Density, shear modulus and bulk modulus of crystals that contain antimony

Below you'll find 15 crystals that contain antimony with their density, shear modulus and bulk modulus. These are calculated values. The method was PET-OMAD-S, run in UPET.

| crystal | density (g/cm³) | shear modulus (GPa) | bulk modulus (GPa) |
|---|---|---|---|
| AlGa2Sb2As (Cm) | 5.045 | 30 | 53.96 |
| Ca2SnSb (Amm2) | 4.629 | 20 | 40.03 |
| GaBSbP (P3m1) | 5.126 | 57 | 87.11 |
| Al4Ga5InSb10 (Pm) | 5.059 | 26 | 47.40 |
| Ga3BiSbP (P3m1) | 5.969 | 24 | 51.18 |
| Ga5InSb2As4 (Pm) | 5.470 | 30 | 54.37 |
| AlIn5Sb4As2 (P3m1) | 5.448 | 21 | 46.27 |
| AlGa3InSb5 (R3m) | 5.342 | 25 | 46.68 |
| Al3InSb4 (P-4m2) | 4.663 | 26 | 48.68 |
| Al2InSb2As (Imm2) | 4.704 | 27 | 51.25 |
| AlIn3Sb3P (P3m1) | 5.183 | 22 | 47.39 |
| Ga5Sb4P (R3m) | 5.383 | 28 | 52.16 |
| Al2SbAs (Cm) | 4.024 | 32 | 57.23 |
| PdSb2 (Pa-3) | 8.599 | 34 | 94.89 |
| NaSbTe2 (R-3m) | 5.336 | 16 | 30.41 |

PdSb2 comes out with the highest density, 8.599 g/cm³. At the other end is Al2SbAs, with 4.024 g/cm³. I see no clear relation between density and bulk modulus in this table. AlGa2Sb2As has a density of 5.045 g/cm³ and GaBSbP one of 5.126 g/cm³, nearly the same. The bulk modulus is 53.96 GPa for AlGa2Sb2As but 87.11 GPa for GaBSbP.